Results for point defects in crystals that contain arsenic: change in volume per atom and distance to the site's neighbours

We calculate the change in volume per atom and distance to the site's neighbours of 7 point defects in crystals that contain arsenic with PBEsol, using GPAW, and collect the values in the table below.

```
crystal,crystal structure,defect,change in volume (%),mean distance to neighbours (Å)
BAs,zinc blende,"S-doped, cell of 32 atoms",-1.1,2.00
Al4SbAs3,P-43m,"P-doped, cell of 32 atoms",-2.3,2.39
Al2GaAs3,P3m1,25% Si,-0.3,2.41
Al4AsP3,R3m,"Ge-doped, cell of 32 atoms",0.2,2.45
Ga5InSb4As2,P3m1,"Si-doped, cell of 36 atoms",-0.6,2.46
Al3Ga3Sb4As2,Cm,"Sn-doped, cell of 24 atoms",0.0,2.62
MgGa2SnAs4,I-42m,"Tl-doped, cell of 32 atoms",1.7,2.67
```

Of all entries, Tl-doped MgGa2SnAs4 reaches the largest distance to the site's neighbours (2.67 Å), while S-doped BAs shows the smallest (2.00 Å). A larger distance to the site's neighbours tends to go with a larger change in volume per atom in this table. P-doped Al4SbAs3 departs from this tendency: its distance to the site's neighbours is larger than that of S-doped BAs (2.39 Å against 2.00 Å), yet its change in volume per atom is smaller (−2.3 % against −1.1 %).